Formation energy and extinction coefficient at 589 nm of crystals of space group P-43m

The formation energy and extinction coefficient at 589 nm of 8 crystals of space group P-43m are tabulated below. I obtained them from calculations with r2SCAN, carried out in VASP. Unlike the calculated columns, the mean atomic mass needs nothing beyond the formula.

| crystal | formation energy (eV/atom) | extinction coefficient at 589 nm | mean atomic mass (u) |
|---|---|---|---|
| Ca4H7F | -1.095 | 0.064 | 15.53 |
| ScB3N4 | -0.761 | 0.000 | 16.68 |
| Ca4H3F5 | -2.897 | 0.000 | 21.53 |
| Mg7CdSi4 | -0.158 | 0.362 | 32.91 |
| Mg3ZnS4 | -1.476 | 0.000 | 33.32 |
| Li8AlGa3Rh4 | -0.514 | 3.717 | 43.96 |
| Mg3ZnSe4 | -1.303 | 0.000 | 56.77 |
| Mg3Cd5Si4 | 0.037 | 2.244 | 62.28 |

Sorting the table by extinction coefficient at 589 nm puts most crystals in a similar order by formation energy, so a higher extinction coefficient at 589 nm usually means a higher formation energy. I find that Ca4H7F and ScB3N4 break the tendency. Ca4H7F has the higher extinction coefficient at 589 nm (0.064 to 0.000), while its formation energy, -1.095 eV/atom, is lower than that of ScB3N4, -0.761 eV/atom.